The table lists the lattice parameter a, bulk modulus and shear modulus of 6 crystals of space group P-43m that contain tellurium, calculated with LDA in GPAW 26.7.0.

| crystal | a (Å) | bulk modulus (GPa) | shear modulus (GPa) |
|---|---|---|---|
| Na2Ca3Te4 | 7.030 | 21.6 | 5.19 |
| Na2Mg3Te4 | 6.603 | 29.7 | 8.44 |
| Na2Zn3Te4 | 6.326 | 37.9 | 7.97 |
| Na2Cd3Te4 | 6.591 | 33.5 | 8.86 |
| Cd3HgTe4 | 6.396 | 47.3 | 15.68 |
| Mg4TeSe3 | 5.992 | 47.7 | 14.60 |

The lattice parameter a spans from 5.992 Å for Mg4TeSe3 to 7.030 Å for Na2Ca3Te4. Where the lattice parameter a is larger, the bulk modulus is usually lower. Cd3HgTe4 departs from this trend. Its lattice parameter a is larger than that of Na2Zn3Te4 (6.396 Å against 6.326 Å), yet its bulk modulus is higher (47.3 GPa against 37.9 GPa).